Here 17 crystals of space group R3m are listed with volumes per atom. These values were calculated in VASP 6.6.1 with PBE. The column of mean atomic mass needs no calculation. The formula fixes it.

| crystal | mean atomic mass (u) | volume per atom (Å³) |
|---|---|---|
| Hg6PbSe7 | 140.3 | 32.11 |
| ZrVWC2 | 70.0 | 12.32 |
| HgZnTe2 | 130.3 | 33.12 |
| ZrSiGe2 | 66.1 | 25.24 |
| Mn23B3C3 | 45.9 | 9.80 |
| Zn6CdTe5Se2 | 92.9 | 28.70 |
| LuCuPF | 72.1 | 15.66 |
| Pt4Si3Ge | 117.2 | 15.54 |
| AlAsPN | 36.7 | 16.90 |
| SmYFe17 | 62.6 | 13.58 |
| CoAuSe2 | 103.5 | 21.59 |
| Zr2Si3C5 | 32.7 | 12.83 |
| Ga3InSb2As2 | 89.7 | 28.40 |
| TiTaCN | 63.7 | 10.52 |
| AlIn6As7 | 88.6 | 28.70 |
| Hg5TeSe2S2 | 135.3 | 30.42 |
| BaMgTeSe | 92.1 | 31.64 |

Crystals with a higher mean atomic mass mostly have a larger volume per atom as well. The rule has exceptions. The tendency fails for ZrVWC2 and AlAsPN. The mean atomic mass is 70.0 u for ZrVWC2 and 36.7 u for AlAsPN. The volume per atom is 12.32 Å³ for ZrVWC2 and 16.90 Å³ for AlAsPN, so that of ZrVWC2 is smaller.

Another departure from the tendency involves Pt4Si3Ge and AlIn6As7. Of the two, Pt4Si3Ge has the higher mean atomic mass (117.2 u versus 88.6 u). Its volume per atom is smaller, however, with 15.54 Å³ versus 28.70 Å³ for AlIn6As7. The volume per atom ranges from 9.80 Å³ for Mn23B3C3 to 33.12 Å³ for HgZnTe2. Crystals that contain carbon number 4. Their volume per atom averages 11.37 Å³. The rest average 24.74 Å³.